# How films with (0001) faces that contain nickel compare in maximum atomic spin moment and mean nearest-neighbour distance

For 10 films with (0001) faces that contain nickel, the maximum atomic spin moment and mean nearest-neighbour distance were calculated with PBEsol in VASP, and the table gathers the results.

| crystal | crystal structure | film | max. spin moment of an atom (μB) | mean nearest-neighbour distance (Å) |
|---|---|---|---|---|
| Fe3Ni2(0001) | R-3m | 12.1 Å | 3.0 | 2.34 |
| CoNi(0001) | – | 8 Å, Ni at the surface | 1.6 | 2.41 |
| Co2Ni3(0001) | – | 10 Å, Co at the surface | 1.8 | 2.42 |
| CoNi2(0001) | CdI2 type | 12.0 Å | 1.7 | 2.43 |
| CoNiCu(0001) | – | 12 Å, Cu at the surface | 1.6 | 2.43 |
| Ni(0001) | hcp | 14.1 Å | 0.7 | 2.44 |
| Ni3Au2(0001) | – | 10 Å, Au at the surface | 0.7 | 2.44 |
| Ni3Cu2(0001) | – | 10 Å, Cu at the surface | 0.7 | 2.45 |
| CoNiRu(0001) | – | 12 Å, Ru at the surface | 1.3 | 2.45 |
| NiPtRh(0001) | – | 13 Å, Rh at the surface | 0.9 | 2.54 |

Where the maximum atomic spin moment is larger, the mean nearest-neighbour distance is usually smaller. The rule does not hold for every pair. CoNiRu(0001) has a larger maximum atomic spin moment than Ni(0001) (1.3 μB against 0.7 μB), yet a larger mean nearest-neighbour distance (2.45 Å against 2.44 Å).